Here we have 14 crystals that contain molybdenum. For each one the table gives the elastic constant C11, Young's modulus and formation energy. These are calculated values, from PET-OMAD-S runs in UPET.

| crystal | C11 (GPa) | Young's modulus (GPa) | formation energy (eV/atom) |
|---|---|---|---|
| NbMo3N4 (P-3m1) | 516.1 | 502.38 | −0.756 |
| HfTi2Mo3N6 (P3m1) | 473.1 | 437.49 | −1.108 |
| Ta3VMoC5 (R3m) | 508.8 | 403.00 | −0.485 |
| VMoC2 (R-3m) | 500.4 | 389.90 | −0.236 |
| Ti4MoN5 (R-3m) | 460.5 | 353.61 | −1.630 |
| WMoC (I-4m2) | 597.8 | 353.33 | −0.051 |
| Hf3MoN4 (P-6m2) | 447.8 | 336.62 | −1.489 |
| W5Mo4 (P-3m1) | 421.6 | 287.92 | −0.005 |
| AlMoN2 (P4/mmm) | 571.8 | 270.93 | −0.627 |
| Re6WMo (P-6m2) | 452.1 | 236.51 | 0.111 |
| TaNb2MoC2 (P3m1) | 397.9 | 217.73 | −0.484 |
| Hf4Ta5MoSi6 (P3) | 309.8 | 207.68 | −0.665 |
| Al2Mo (CdI2 type) | 262.6 | 200.49 | −0.151 |
| HfTaMo2 (P4/mmm) | 246.2 | 106.64 | −0.069 |

Now compare elastic constant C11 and Young's modulus. Crystals with a higher elastic constant C11 mostly have a higher Young's modulus as well. This is a tendency, not a strict rule. The trend does not hold for every pair. Compare WMoC with HfTi2Mo3N6. The elastic constant C11 of WMoC is 597.8 GPa, that of HfTi2Mo3N6 is 473.1 GPa. But the Young's modulus of WMoC is lower, at 353.33 GPa against 437.49 GPa. A further case is AlMoN2 versus Ti4MoN5. AlMoN2 has the higher elastic constant C11, 571.8 GPa compared with 460.5 GPa. Even so, its Young's modulus is lower. It comes to 270.93 GPa, while Ti4MoN5 has 353.61 GPa. Split the table in two. The 4 crystals that contain tantalum have a mean elastic constant C11 of 365.7 GPa. The others have a mean of 470.4 GPa.